### Calculated elastic constant C44, Young's modulus and elastic constant C12 for crystals that contain niobium

For 14 crystals that contain niobium I calculated the elastic constant C44, Young's modulus and elastic constant C12 with r2SCAN, using the unnamed plane-wave code, and collected the results in the table below. The mean atomic mass column needs no calculation at all, since the formula fixes it.

| crystal | C44 (GPa) | Young's modulus (GPa) | C12 (GPa) | mean atomic mass (u) |
|---|---|---|---|---|
| Ta3NbC4 (P4/mmm) | 184 | 539 | 255 | 85.47 |
| Ti3NbN4 (P4/mmm) | 152 | 458 | 249 | 36.57 |
| NbRe2 (CdI2 type) | 150 | 367 | 215 | 155.11 |
| TiNbCN (P3m1) | 133 | 409 | 116 | 41.70 |
| Li2NbVO6 (R-3) | 118 | 270 | 59 | 25.37 |
| Nb3W5 (R32) | 116 | 202 | 194 | 149.74 |
| Nb3Al5 (P4/mmm) | 107 | 178 | 154 | 51.70 |
| NbO2 (I4_1/a) | 92 | 243 | 126 | 41.63 |
| NbNiMo2 (Heusler) | 83 | 129 | 208 | 85.87 |
| Nb3Ni (Pm-3n) | 63 | 221 | 106 | 84.35 |
| TaNbMo2 (Heusler) | 58 | 213 | 152 | 116.44 |
| Na2TaNbO6 (R3) | 55 | 172 | 81 | 41.58 |
| TaNbGe (I4/mmm) | 45 | 153 | 188 | 115.50 |
| Nb3W (P4/mmm) | 23 | 96 | 166 | 115.64 |

The Young's modulus ranges from 96 GPa for Nb3W up to 539 GPa for Ta3NbC4. On the whole, elastic constant C44 and Young's modulus rise together here. Where the elastic constant C44 is higher, the Young's modulus is usually higher as well. For Nb3Al5 and Nb3Ni, the elastic constant C44 is 107 GPa and 63 GPa, and the Young's modulus is 178 GPa and 221 GPa. Here the crystal with the higher elastic constant C44 has the lower Young's modulus, against the tendency.